### A table of formation energy, mean nearest-neighbour distance and density for crystals of space group C222

The table below lists the formation energy, mean nearest-neighbour distance and density of 11 crystals of space group C222, all calculated with LDA in VASP.

```
crystal       formation energy (eV/atom)  mean nearest-neighbour distance (Å)  density (g/cm³)
CdHg2Te3                         −0.2117                                 2.79            7.416
AuPdSn8                          −0.2045                                 2.77            8.822
Mg3CuAg4                         −0.1644                                 2.71            7.380
Ta2NbAl6                         −0.0768                                 2.69            7.018
CdHg2Se3                         −0.3032                                 2.62            7.446
Hf2TiSi6                         −0.5903                                 2.59            7.072
SrLa3Si8                         −0.6523                                 2.58            4.835
Mg3Cu5                           −0.0192                                 2.58            6.082
Al3Ga3Sb4As2                     −0.1874                                 2.55            4.893
AlGa5Sb4As2                      −0.1615                                 2.55            5.389
Ge2SnO6                          −1.7291                                 1.75            3.705
```

Among these crystals, AuPdSn8 has the highest density (8.822 g/cm³). The lowest value, 3.705 g/cm³, is found for Ge2SnO6. Next, compare mean nearest-neighbour distance and density. In this table, a larger mean nearest-neighbour distance usually goes along with a higher density. Exceptions do occur, such as Mg3CuAg4 compared with CdHg2Se3. With 2.71 Å against 2.62 Å, Mg3CuAg4 has the larger mean nearest-neighbour distance, but its density (7.380 g/cm³) is lower than that of CdHg2Se3 (7.446 g/cm³). Another counterexample comes from SrLa3Si8 and AlGa5Sb4As2. If you look at the mean nearest-neighbour distance, SrLa3Si8 has the larger value (2.58 Å against 2.55 Å). Now look at the density. Here SrLa3Si8 has 4.835 g/cm³ and AlGa5Sb4As2 has 5.389 g/cm³, so the density of SrLa3Si8 is lower than that of AlGa5Sb4As2. Compare Hf2TiSi6 and Al3Ga3Sb4As2: their mean nearest-neighbour distance is nearly the same (2.59 Å and 2.55 Å), but their density differs clearly (7.072 g/cm³ and 4.893 g/cm³).